Computed volume per atom and density of states near the Fermi level for a set of crystals that contain boron

Using VASP 6.6.1 at the r2SCAN+D3(BJ) level, the volume per atom and density of states near the Fermi level were computed for 10 crystals that contain boron, and the table below reports them.

| crystal | volume per atom (Å³) | DOS within 0.2 eV of the Fermi level (states/eV per atom) |
|---|---|---|
| InBSb2 (R3m) | 25.839 | 0.15 |
| InBSb2 (P-4m2) | 25.587 | 0.07 |
| GaBSbN (P-6m2) | 18.922 | 0.06 |
| InB3PN3 (P3m1) | 13.248 | 0.27 |
| InB3P2N2 (Cm) | 13.123 | 0.14 |
| AlB3SbN3 (Pmm2) | 12.761 | 0.11 |
| GaB3P2N2 (Cm) | 12.177 | 0.15 |
| AlB3P2N2 (P3m1) | 10.836 | 0.16 |
| InB2AsN2 (P3m1) | 10.718 | 0.12 |
| AlB2PN2 (P3m1) | 9.070 | 0.11 |

The values for volume per atom and density of states near the Fermi level appear unrelated in this table.